Calculated minimum direct gaps, crystals of space group R-3m

This table holds minimum direct gaps of 9 crystals of space group R-3m. None of it is measured. I calculated everything with r2SCAN+D3(BJ) in VASP. All structures had been relaxed with PBE first. Unlike the other columns, the mean atomic mass needs no calculation. The formula gives it.

| crystal | mean atomic mass (u) | minimum direct gap (eV) |
|---|---|---|
| CsAuF2 | 92.0 | 0.793 |
| CuAg3Br2Cl2 | 77.2 | 0.430 |
| CsAgF2 | 69.7 | 2.495 |
| CsCuF2 | 58.6 | 0.841 |
| InCuO2 | 52.6 | 1.025 |
| Ga3AlN4 | 36.5 | 1.994 |
| Li4AgCl5 | 31.3 | 3.916 |
| AlCuO2 | 30.6 | 2.930 |
| Li4BrCl3 | 26.8 | 5.899 |

The minimum direct gap ranges from 0.430 eV for CuAg3Br2Cl2 to 5.899 eV for Li4BrCl3. The minimum direct gap and the mean atomic mass tend to move in opposite directions here. One exception: CsAgF2 has a larger minimum direct gap than InCuO2, 2.495 eV against 1.025 eV, but its mean atomic mass is higher, 69.7 u against 52.6 u. The group series CsCuF2 0.841 eV, CsAgF2 2.495 eV, CsAuF2 0.793 eV shows no monotonic change in the minimum direct gap.